On the lattice parameter c, density and band gap of crystals of space group I4/mcm that contain sulfur

The table below collects the lattice parameter c, density and band gap of 7 crystals of space group I4/mcm that contain sulfur, all of them calculated with PBEsol in the unnamed plane-wave code.

| crystal | c (Å) | density (g/cm³) | band gap (eV) |
|---|---|---|---|
| PbS2 | 7.46 | 6.55 | 0.00 |
| CsInS2 | 6.88 | 4.43 | 2.12 |
| TlS | 6.81 | 7.76 | 0.24 |
| RbInS2 | 6.75 | 4.12 | 2.15 |
| KInS2 | 6.67 | 3.66 | 2.15 |
| InTlS2 | 6.63 | 6.42 | 0.65 |
| InS | 6.54 | 5.06 | 0.00 |

- The densities range from 3.66 g/cm³ for KInS2 up to 7.76 g/cm³ for TlS.
- Comparing the density with the band gap, one finds that a higher density goes with a smaller band gap in most of the table.
- A departure from this tendency is seen for TlS and InS. Of the two, TlS has the higher density, 7.76 g/cm³ compared with 5.06 g/cm³, whereas its band gap, 0.24 eV, is larger than the 0.00 eV of InS.
- The density increases throughout the series KInS2 3.66 g/cm³, RbInS2 4.12 g/cm³, CsInS2 4.43 g/cm³, in which one element descends its group of the periodic table.